## A computational survey of density and mean nearest-neighbour distance in crystals of space group Pnma

I calculated the density and mean nearest-neighbour distance of 9 crystals of space group Pnma with PET-OMAD-S in UPET 0.3.1 and list the results in the table below. Note on the mass column: these values follow from the formulas and were not computed.

```
crystal  mean atomic mass (u)  density (g/cm³)  mean nearest-neighbour distance (Å)
SrCaSi                   51.9             2.95                               3.0851
PdB                      58.6             9.51                               2.0070
BiF3                     66.5             8.30                               2.3750
SrCaGe                   66.8             3.76                               3.0894
La2S3                    74.8             5.03                               2.8735
MoGe2                    80.4             8.65                               2.5763
SrCaSn                   82.1             4.06                               3.2495
GaRu                     85.4             9.84                               2.5110
NbIrGe                  119.3            12.89                               2.5266
```

As a rule, though not without exceptions, the crystals with a larger mean nearest-neighbour distance are those whose density is lower. Compare SrCaSn and SrCaSi. The mean nearest-neighbour distance of SrCaSn is larger (3.2495 Å against 3.0851 Å), but its density is higher (4.06 g/cm³ against 2.95 g/cm³), contrary to the tendency.